# Density of states near the Fermi level, density, degree of spin polarisation near the Fermi level and maximum atomic spin moment of crystals that contain tellurium

This table holds calculated density of states near the Fermi level, density, degree of spin polarisation near the Fermi level and maximum atomic spin moment for 6 crystals that contain tellurium. The method was LDA, and the program was SIESTA.

```
crystal     structure  DOS within 0.2 eV of the Fermi level (states/eV per atom)  density (g/cm³)  degree of spin polarisation (%)  max. spin moment of an atom (μB)
Cr2SbTe2     P6_3/mmc                                                       0.40              7.1                               45                               2.9
MnPdTe2Se2       P2/m                                                       0.56              7.3                               31                               2.5
VSbTe4          P-6m2                                                       0.63              7.2                               28                               0.9
ZnCoTe2           R3m                                                       0.79              6.6                                5                               0.9
Mn4Te3Se        Pm-3m                                                       0.84              7.0                               50                               4.2
CdCoTe2           R3m                                                       0.91              6.6                               18                               1.1
```

Broadly, density falls as density of states near the Fermi level rises. The tendency fails for MnPdTe2Se2 and Cr2SbTe2: density of states near the Fermi level 0.56 states/eV per atom against 0.40 states/eV per atom, density 7.3 g/cm³ against 7.1 g/cm³. The crystal with the higher density of states near the Fermi level, MnPdTe2Se2, has the higher density.